Each row of the table is one of 13 crystals of space group Cmmm. The Young's modulus and transverse speed of sound are given for each. The calculations used PET-OMat-S and were run in UPET.

| crystal | Young's modulus (GPa) | transverse speed of sound (km/s) |
|---|---|---|
| CaZn4Pd | 88.4 | 2.32 |
| Co3RuSi8 | 153.3 | 3.33 |
| ZrHfNb2N4 | 289.7 | 3.45 |
| Ce2GaSb4As | 48.8 | 1.54 |
| K4NaAgCl6 | 23.6 | 1.98 |
| CoRu | 328.7 | 3.55 |
| Fe9Pt2Ge | 72.9 | 1.57 |
| ZrTiNi8As4 | 161.5 | 2.71 |
| CoNi4PdSi12 | 113.5 | 2.88 |
| NbAlSe2O2 | 90.8 | 2.46 |
| TaW | 193.7 | 2.00 |
| TaNb2Ru9 | 300.6 | 3.11 |
| HfNbO4 | 216.9 | 3.33 |

There is a trend here. As the Young's modulus goes up, the transverse speed of sound tends to go up too. Expect some exceptions. The trend does not hold for every pair. Compare TaW with CoNi4PdSi12. The Young's modulus of TaW is 193.7 GPa, that of CoNi4PdSi12 is 113.5 GPa. But the transverse speed of sound of TaW is lower, at 2.00 km/s against 2.88 km/s.